For 14 crystals of space group Cmmm, we calculated the mean nearest-neighbour distance and formation energy. The calculations used PET-MAD-S 1.6 and were carried out in UPET.

| crystal | mean nearest-neighbour distance (Å) | formation energy (eV/atom) |
|---|---|---|
| ZnHgF4 | 2.064 | -2.064 |
| BaS2 | 2.502 | -1.667 |
| Sc3InN4 | 2.248 | -1.646 |
| YAl3N4 | 2.084 | -1.365 |
| ZrTa3C4 | 2.241 | -0.818 |
| YGa3N4 | 2.136 | -0.562 |
| HfTiCu2Ge2 | 2.562 | -0.507 |
| YIn3N4 | 2.333 | -0.466 |
| Li7Sn2 | 2.729 | -0.417 |
| TiW5 | 2.725 | -0.082 |
| VW3 | 2.665 | -0.072 |
| TaNbW12 | 2.752 | -0.026 |
| NbW5 | 2.741 | -0.019 |
| Ta3Nb | 2.861 | 0.000 |

Of all the crystals here, Ta3Nb has the highest formation energy, at 0.000 eV/atom. ZnHgF4 has the lowest, at -2.064 eV/atom. Look down the table, and a pattern appears. A higher formation energy generally goes with a larger mean nearest-neighbour distance. YGa3N4 and BaS2 go against this tendency. YGa3N4 has the higher formation energy, -0.562 eV/atom against -1.667 eV/atom. Yet its mean nearest-neighbour distance is smaller, 2.136 Å against 2.502 Å. Among the crystals, 4 contain tungsten. Their mean formation energy is -0.050 eV/atom, compared with -0.951 eV/atom for the others.